### Exercise: volume per atom, formation energy and effective electron mass for crystals that contain antimony

The table lists the volume per atom, formation energy and effective electron mass of 7 crystals that contain antimony. All values were calculated with PBEsol in VASP.

```
crystal	volume per atom (Å³)	formation energy (eV/atom)	electron mass (mₑ)
TiZnSb2S6 (R3)	21.1	-0.616	0.650
Ba2SbPO6 (Fm-3m)	13.1	-2.232	0.385
Sc3SbO6 (R3)	12.3	-2.994	1.309
Cs3BiSbBr9 (P3m1)	37.4	-1.367	0.360
CaPbSb4O12 (P-31m)	14.1	-1.761	0.393
AuSbP2O7 (C2)	13.5	-1.621	1.168
Ga8SbAs6P (Pmm2)	23.0	-0.282	0.026
```

As a rule, the volume per atom is smaller in the crystals whose effective electron mass is larger. The rule is not strict. The trend fails for TiZnSb2S6 and Ba2SbPO6. Their effective electron mass values are 0.650 mₑ and 0.385 mₑ. Their volume per atom values are 21.1 Å³ and 13.1 Å³. The volume per atom of TiZnSb2S6 is larger, although its effective electron mass is larger. Split the table in two. The 4 crystals that contain oxygen have a mean effective electron mass of 0.814 mₑ. The rest have 0.345 mₑ.